Computed maximum atomic spin moment, volume per atom, density of states near the Fermi level and degree of spin polarisation near the Fermi level of crystals of space group P4/mmm that contain nickel

For 15 crystals of space group P4/mmm that contain nickel, the maximum atomic spin moment, volume per atom, density of states near the Fermi level and degree of spin polarisation near the Fermi level given below were calculated with PBEsol using VASP.

| crystal | max. spin moment of an atom (μB) | volume per atom (Å³) | DOS within 0.2 eV of the Fermi level (states/eV per atom) | degree of spin polarisation (%) |
|---|---|---|---|---|
| Al5NiW2 | 0.100 | 14.3 | 0.571 | 15.1 |
| Na5NiSO2 | 0.778 | 18.4 | 0.611 | 100.0 |
| Mn5Ni2Pt3 | 3.720 | 13.4 | 0.644 | 29.8 |
| Fe2CoNi5 | 2.756 | 10.6 | 0.649 | 52.4 |
| Fe5Ni4Pt | 2.625 | 11.4 | 0.660 | 46.2 |
| Nd2NiSnO6 | 3.055 | 12.1 | 0.704 | 83.2 |
| FeNi2Ge | 2.069 | 11.2 | 0.751 | 64.5 |
| Al4Co4NiRu | 0.938 | 11.6 | 0.752 | 37.5 |
| FeNi2Pd | 2.986 | 11.8 | 0.791 | 61.9 |
| Ca2NiCuO6 | 0.272 | 10.4 | 0.875 | 54.3 |
| Fe5Co2Ni3 | 2.547 | 10.8 | 0.934 | 29.1 |
| Fe2Co5Ni | 2.349 | 10.6 | 1.112 | 61.4 |
| FeNi6Pd | 2.776 | 11.0 | 1.153 | 66.1 |
| CoNi6Cu | 1.730 | 10.5 | 1.189 | 71.7 |
| MnNi3 | 2.819 | 10.8 | 1.272 | 44.0 |

The volume per atom and the density of states near the Fermi level tend to move in opposite directions: a larger volume per atom usually means a lower density of states near the Fermi level. FeNi2Pd and Fe2CoNi5 go against this tendency: FeNi2Pd has the larger volume per atom (11.8 Å³ against 10.6 Å³), yet its density of states near the Fermi level, 0.791 states/eV per atom, is higher than that of Fe2CoNi5, 0.649 states/eV per atom. MnNi3 and Ca2NiCuO6 form a further exception: MnNi3 has the larger volume per atom (10.8 Å³ against 10.4 Å³), yet its density of states near the Fermi level of 1.272 states/eV per atom is higher than the 0.875 states/eV per atom of Ca2NiCuO6. Among these crystals, Al5NiW2 has the lowest density of states near the Fermi level, 0.571 states/eV per atom, while that of MnNi3 is highest, 1.272 states/eV per atom. Fe2CoNi5 and Fe5Co2Ni3 show that a similar volume per atom need not mean a similar density of states near the Fermi level. The volumes per atom are 10.6 Å³ and 10.8 Å³, the densities of states near the Fermi level 0.649 states/eV per atom and 0.934 states/eV per atom.